**Results for crystals of space group P-3m1 that contain tungsten: density, maximum zone-centre phonon frequency without LO shift, lattice parameter a and minimum optical phonon frequency**

The following table holds density, maximum zone-centre phonon frequency without LO shift, lattice parameter a and minimum optical phonon frequency of 7 crystals of space group P-3m1 that contain tungsten, as computed with EAM in LAMMPS.

| crystal | density (g/cm³) | max. phonon at Γ, no LO shift (cm⁻¹) | a (Å) | min. optical phonon at Γ (cm⁻¹) |
|---|---|---|---|---|
| Ta2W | 17.559 | 169.7 | 4.605 | 98.50 |
| Ta4W5 | 18.163 | 186.7 | 4.552 | 88.63 |
| Ti4W5 | 12.358 | 297.7 | 4.549 | 102.39 |
| TaW2 | 18.433 | 186.3 | 4.537 | 112.37 |
| W2Mo | 16.156 | 243.9 | 4.480 | 142.55 |
| WMo2 | 13.164 | 254.2 | 4.472 | 158.52 |
| Co2NiW3 | 14.210 | 245.2 | 4.348 | 106.76 |

We see a general tendency for a higher minimum optical phonon frequency to go with a smaller lattice parameter a. Compare W2Mo with Co2NiW3: the minimum optical phonon frequency of W2Mo is higher (142.55 cm⁻¹ against 106.76 cm⁻¹), and still its lattice parameter a is larger, at 4.480 Å against 4.348 Å.